**Computed lattice parameter a, density and band gap for crystals of space group P4/nmm that contain tellurium**

The following table summarizes the lattice parameter a, density and band gap of 6 crystals of space group P4/nmm that contain tellurium, as calculated with GPAW at the r2SCAN level.

| crystal | a (Å) | density (g/cm³) | band gap (eV) |
|---|---|---|---|
| CsNaTe | 5.3318 | 3.85 | 2.592 |
| KNaTe | 5.0339 | 3.00 | 2.610 |
| KLiTe | 4.8315 | 3.21 | 3.112 |
| KCuTe | 4.5911 | 4.70 | 1.022 |
| Pb2TeS | 4.4443 | 7.73 | 0.497 |
| Cd2TeSe | 4.1663 | 7.01 | 0.000 |

- The largest band gap in the table is found for KLiTe (3.112 eV), and the smallest for Cd2TeSe (0.000 eV).
- Crystals with a larger band gap tend to have a lower density.
- This tendency does not hold for KLiTe and KNaTe. Although KLiTe has the larger band gap of the two (3.112 eV against 2.610 eV), its density, 3.21 g/cm³, is higher than that of KNaTe, 3.00 g/cm³.
- A mean band gap of 2.248 eV is obtained for the 3 crystals that contain potassium, and one of 1.030 eV for the remaining crystals.